Each row is one of 15 films with (100) faces. The columns hold the electron affinity, surface energy and minimum direct gap. We calculated them in GPAW with PBEsol.

```
crystal,crystal structure,film,electron affinity (eV),surface energy (J/m²),minimum direct gap (eV)
Mg4ZnO5(100),C2/m,17.2 Å,4.05,3.120,0.271
InAlN2(100),Pna2_1,14.3 Å,4.35,1.788,1.203
MgZn5O6(100),C2,4.8 Å,4.22,1.100,1.853
KLaTiO4(100),P4/nmm,5.7 Å,1.95,0.951,2.579
YClO(100),P4/nmm,9.7 Å,1.59,0.845,4.637
Ga2InAs3(100),Imm2,4.1 Å,3.67,0.516,1.673
BaHCl(100),P4/nmm,10.9 Å,1.27,0.492,3.299
GaIn2As3(100),I-4m2,4.2 Å,3.94,0.489,1.132
BaSrF4(100),P4/nmm,8.4 Å,0.89,0.477,5.599
In3SbP2(100),I-4m2,4.3 Å,3.75,0.471,1.015
LiAgSe(100),P2_1,12.3 Å,3.65,0.415,1.360
TaBiTe4(100),Pmn2_1,5.8 Å,4.46,0.400,0.488
Ag5Br2Cl3(100),Immm,7.8 Å,4.68,0.348,0.953
KC(100),Immm,11.7 Å,0.87,0.306,3.099
Mg3H2Cl4(100),I4/mmm,7.3 Å,2.96,0.138,4.406
```

The surface energy and the electron affinity do not follow each other in any clear way in this set.